# Calculated density of states near the Fermi level and work function for films with (0001) faces

This table lists the density of states near the Fermi level and work function of 9 films with (0001) faces, calculated with r2SCAN in GPAW 26.7.0. All calculations start from structures previously relaxed with PBEsol.

| crystal | crystal structure | film | DOS within 0.2 eV of the Fermi level (states/eV per atom) | work function (eV) |
|---|---|---|---|---|
| AlGa2Pt2(0001) | – | 10 Å, Al at the surface | 0.186 | 4.17 |
| Ag(0001) | hcp | 9.5 Å | 0.288 | 4.49 |
| AlAg(0001) | – | 10 Å, Al at the surface | 0.318 | 4.18 |
| Cu(0001) | hcp | 12.3 Å | 0.324 | 4.86 |
| Al(0001) | – | 7 Å, Al at the surface | 0.328 | 3.91 |
| Ru(0001) | hcp | 8.5 Å | 1.164 | 4.99 |
| Ti(0001) | hcp | 11.5 Å | 1.286 | 4.59 |
| Rh(0001) | hcp | 10.8 Å | 1.622 | 5.21 |
| Pd(0001) | hcp | 6.8 Å | 2.032 | 5.29 |

Crystals with a larger work function tend to have a higher density of states near the Fermi level as well, although the relation is not strict. The tendency does not hold for Ag(0001) and Al(0001). Although the work function of Ag(0001) is larger (4.49 eV compared with 3.91 eV), its density of states near the Fermi level, 0.288 states/eV per atom, is lower than that of Al(0001), 0.328 states/eV per atom. The density of states near the Fermi level ranges from 0.186 states/eV per atom for AlGa2Pt2(0001) to 2.032 states/eV per atom for Pd(0001).